We calculated the formation energy, volume per atom and density of 16 crystals of space group Cm. The method was PBE+D3(BJ), and the program was VASP 6.6.1. The results are in the table. The mean atomic mass in the table followed directly from each formula.

| crystal | formation energy (eV/atom) | mean atomic mass (u) | volume per atom (Å³) | density (g/cm³) |
|---|---|---|---|---|
| B2PN | -0.40 | 17 | 9.6 | 2.892 |
| Al6Sb3As2P | -0.22 | 59 | 25.4 | 3.861 |
| Al3In3Se4S2 | -0.60 | 67 | 25.6 | 4.351 |
| As2P5I3 | 0.01 | 69 | 26.0 | 4.383 |
| Li3AuH4O4 | -1.30 | 24 | 8.9 | 4.458 |
| Sn2TeSeS2 | -0.36 | 85 | 25.5 | 5.515 |
| Hf2Br3Cl3 | -1.62 | 88 | 26.2 | 5.564 |
| NbSeS | -1.00 | 68 | 20.0 | 5.641 |
| Nb2WMoS8 | -1.07 | 60 | 17.7 | 5.642 |
| MgSn3O4 | -1.49 | 56 | 15.8 | 5.835 |
| Ga2Sb2Te3Se3 | -0.24 | 100 | 26.1 | 6.368 |
| InSb3Te5Se | -0.12 | 120 | 30.1 | 6.596 |
| TiPdMoSe6 | -0.60 | 80 | 20.1 | 6.642 |
| InBi2SbTeSe5 | -0.35 | 118 | 28.2 | 6.921 |
| TaBiSe2S2 | -0.52 | 102 | 24.0 | 7.054 |
| HfPt2TeSe5 | -0.59 | 121 | 22.7 | 8.854 |

The density was highest for HfPt2TeSe5 (8.854 g/cm³) and lowest for B2PN (2.892 g/cm³). We saw a tendency in the table. Where the mean atomic mass was higher, the density was mostly higher too. An exception appeared with As2P5I3. Its mean atomic mass of 69 u exceeded the 56 u of MgSn3O4. Its density of 4.383 g/cm³ was nonetheless lower than that of MgSn3O4, which was 5.835 g/cm³. The atoms of As2P5I3 were heavier, yet As2P5I3 was the less dense crystal. Its atoms took up more room: 26.0 Å³ per atom against 15.8 Å³ for MgSn3O4. Density is mean atomic mass over volume per atom. The extra room more than made up for the mass. The mean density was 3.712 g/cm³ for the 3 crystals that contain phosphorus. It was 6.111 g/cm³ for all other crystals.